Below are calculated lattice parameter c and mean nearest-neighbour distance for 8 crystals of space group Imm2. Method: HISS, program: unnamed code.

```
crystal       c (Å)  mean nearest-neighbour distance (Å)
Ti2NbMoN2     8.286                                2.039
Ti2VMoN2      8.195                                1.973
Ti2RuMoN2     7.713                                2.052
BaSrPb2O6     5.963                                2.220
BaSrZr2O6     5.869                                2.193
BaSrHf2O6     5.845                                2.187
Li3Co4Ni2Ge3  5.509                                2.365
Li3CoNi5Ge3   5.432                                2.381
```

As a rule, though with exceptions, the lattice parameter c is smaller where the mean nearest-neighbour distance is larger. BaSrPb2O6 and BaSrHf2O6 go against this. BaSrPb2O6 has the larger mean nearest-neighbour distance of the two (2.220 Å against 2.187 Å), yet its lattice parameter c is larger: 5.963 Å against 5.845 Å. Of all the crystals here, Ti2VMoN2 has the smallest mean nearest-neighbour distance, 1.973 Å, and Li3CoNi5Ge3 the largest, 2.381 Å.